**Table of net spin moment per atom and volume per atom for crystals of space group Im-3m**

This table gives calculated net spin moment per atom and volume per atom for 10 crystals of space group Im-3m. The method is PBE+U, and the calculations were done in VASP 6.6.1. The mean atomic mass is not a calculated result. It follows from the chemical formula.

| crystal | net moment per atom (μB) | volume per atom (Å³) | mean atomic mass (u) |
|---|---|---|---|
| Gd6Al4Ag12Pt | 1.978 | 21.3 | 110.48 |
| Gd3Ga2Cu6 | 2.023 | 17.8 | 90.22 |
| Cs4NiCu3F12 | 0.050 | 15.4 | 50.45 |
| KBa4V3O12 | 0.000 | 14.1 | 46.66 |
| Ba4NaV3O12 | 0.000 | 13.3 | 45.86 |
| Co3BiF12 | 0.250 | 16.4 | 38.36 |
| Mn3SbF12 | 0.875 | 16.9 | 32.16 |
| K4ZnNi3F12 | 0.100 | 13.6 | 31.29 |
| K4Mn3ZnF12 | 0.250 | 15.1 | 30.73 |
| Mn3PF12 | 0.875 | 15.7 | 26.49 |

The volume per atom mostly follows the net spin moment per atom. A larger net spin moment per atom usually comes with a larger volume per atom. Gd3Ga2Cu6 and Gd6Al4Ag12Pt go against this. Although Gd3Ga2Cu6 has the larger net spin moment per atom of the two (2.023 μB and 1.978 μB), its volume per atom of 17.8 Å³ is smaller than the 21.3 Å³ of Gd6Al4Ag12Pt. Crystals that contain potassium, 3 in all, average 0.117 μB in net spin moment per atom, against 0.864 μB for the rest.